In this example, VASP and PBEsol were used to calculate the surface energy, mean nearest-neighbour distance, density of states near the Fermi level and work function for 11 films with (0001) faces, and the results are collected in the table below.

| crystal | crystal structure | film | surface energy (J/m²) | mean nearest-neighbour distance (Å) | DOS within 0.2 eV of the Fermi level (states/eV per atom) | work function (eV) |
|---|---|---|---|---|---|---|
| Sm(0001) | hcp | 5.9 Å | 0.7 | 3.57 | 9.39 | 3.00 |
| EuMg2Bi2(0001) | P-3m1 | 15.3 Å | 0.6 | 2.96 | 1.01 | 3.14 |
| Lu(0001) | hcp | 8.0 Å | 1.3 | 3.30 | 2.12 | 3.39 |
| Li3Ag(0001) | P6_3/mmc | 4.6 Å | 0.7 | 2.63 | 0.50 | 3.41 |
| NbSi2(0001) | P6_422 | 8.8 Å | 2.5 | 2.56 | 0.76 | 4.05 |
| Al3Ni2(0001) | P-3m1 | 14.6 Å | 1.9 | 2.41 | 0.26 | 4.35 |
| CdAg3(0001) | P6_3/mmc | 9.5 Å | 0.9 | 2.88 | 0.44 | 4.61 |
| Ru3Mo(0001) | P6_3/mmc | 8.6 Å | 2.8 | 2.54 | 1.02 | 4.80 |
| Cu(0001) | P6_3/mmc | 14.5 Å | 1.6 | 2.51 | 0.33 | 4.94 |
| Rh(0001) | hcp | 8.7 Å | 2.4 | 2.64 | 1.93 | 5.39 |
| CoIr2(0001) | CdI2 type | 19.1 Å | 2.2 | 2.55 | 1.27 | 5.54 |

Looking down the column, Sm(0001) has the highest density of states near the Fermi level in the table (9.39 states/eV per atom), while Al3Ni2(0001) has the lowest (0.26 states/eV per atom). Next, compare mean nearest-neighbour distance and density of states near the Fermi level. In this table, a larger mean nearest-neighbour distance usually goes along with a higher density of states near the Fermi level. Exceptions do occur, such as CdAg3(0001) compared with Ru3Mo(0001). With 2.88 Å against 2.54 Å, CdAg3(0001) has the larger mean nearest-neighbour distance, but its density of states near the Fermi level (0.44 states/eV per atom) is lower than that of Ru3Mo(0001) (1.02 states/eV per atom). For a further exception, take EuMg2Bi2(0001) and Rh(0001). You would expect EuMg2Bi2(0001), with the larger mean nearest-neighbour distance of 2.96 Å against 2.64 Å, to follow the trend. Its density of states near the Fermi level, however, is lower: 1.01 states/eV per atom for EuMg2Bi2(0001) compared with 1.93 states/eV per atom for Rh(0001).